### Density, density of states near the Fermi level and lattice parameter b across crystals of space group Pnma, as calculated

Each of the 11 crystals of space group Pnma in this table has its density, density of states near the Fermi level and lattice parameter b from an LDA calculation run in Quantum ESPRESSO.

| crystal | density (g/cm³) | DOS within 0.2 eV of the Fermi level (states/eV per atom) | b (Å) |
|---|---|---|---|
| TiB | 4.798 | 0.500 | 3.0087 |
| MoP | 7.551 | 0.501 | 3.1829 |
| MnAs | 8.157 | 0.544 | 3.3239 |
| LaSi | 5.718 | 0.867 | 3.9292 |
| FeB | 7.356 | 0.813 | 2.9302 |
| NiGe | 8.575 | 0.293 | 3.4232 |
| LaCu | 7.490 | 0.687 | 4.4223 |
| CoSi | 6.571 | 0.554 | 2.8604 |
| LaGe | 6.950 | 0.861 | 4.0515 |
| WP | 12.677 | 0.398 | 3.2113 |
| IrSi | 13.280 | 0.365 | 3.2072 |

At the top stands LaSi, whose density of states near the Fermi level of 0.867 states/eV per atom is the highest in the table. At the other end lies NiGe, at 0.293 states/eV per atom. Where the density of states near the Fermi level is higher, the density is usually lower.

FeB and TiB do not fit the pattern. The density of states near the Fermi level of FeB, 0.813 states/eV per atom, is higher than that of TiB, 0.500 states/eV per atom, but its density is higher: 7.356 g/cm³ versus 4.798 g/cm³. Among the 3 crystals that contain lanthanum, the mean density of states near the Fermi level is 0.805 states/eV per atom, compared with 0.496 states/eV per atom among the others.